Transverse speed of sound, longitudinal speed of sound, bulk modulus and mean nearest-neighbour distance across a set of crystals that contain cadmium

This table collects calculated values for 9 crystals that contain cadmium. The properties shown are transverse speed of sound, longitudinal speed of sound, bulk modulus and mean nearest-neighbour distance, and every value comes from PET-OMAD-S calculations in UPET.

| crystal | transverse speed of sound (km/s) | longitudinal speed of sound (km/s) | bulk modulus (GPa) | mean nearest-neighbour distance (Å) |
|---|---|---|---|---|
| Mg2ZnCdHg2Te6 (Pmn2_1) | 1.472 | 3.095 | 39.2 | 2.745 |
| Zn2CdHg5Se4S4 (Amm2) | 1.563 | 3.385 | 57.1 | 2.471 |
| Zn2Cd3HgTe6 (Cm) | 1.577 | 3.193 | 42.5 | 2.710 |
| CdPbAs2 (Aem2) | 1.591 | 3.192 | 45.0 | 2.637 |
| CdCu2SnTeSe3 (Amm2) | 1.780 | 3.701 | 56.1 | 2.471 |
| AlInCdSe4 (I-4) | 1.854 | 3.296 | 32.1 | 2.471 |
| Zn4CdTe5 (R3m) | 1.893 | 3.581 | 46.3 | 2.645 |
| AlCdPS (R3m) | 2.795 | 5.412 | 71.5 | 2.364 |
| Zn3CdO4 (Pm-3m) | 2.970 | 5.968 | 172.5 | 2.203 |

The bulk modulus and the longitudinal speed of sound tend to go together here. In most cases, a crystal whose bulk modulus is higher also has a longitudinal speed of sound that is higher, although there can be exceptions. CdPbAs2 does not follow this pattern. Its bulk modulus of 45.0 GPa is higher than the 32.1 GPa of AlInCdSe4, yet its longitudinal speed of sound, 3.192 km/s, is lower than that of AlInCdSe4 (3.296 km/s). Of all the crystals in the table, Zn3CdO4 has the highest bulk modulus, at 172.5 GPa, and AlInCdSe4 has the lowest bulk modulus, at 32.1 GPa.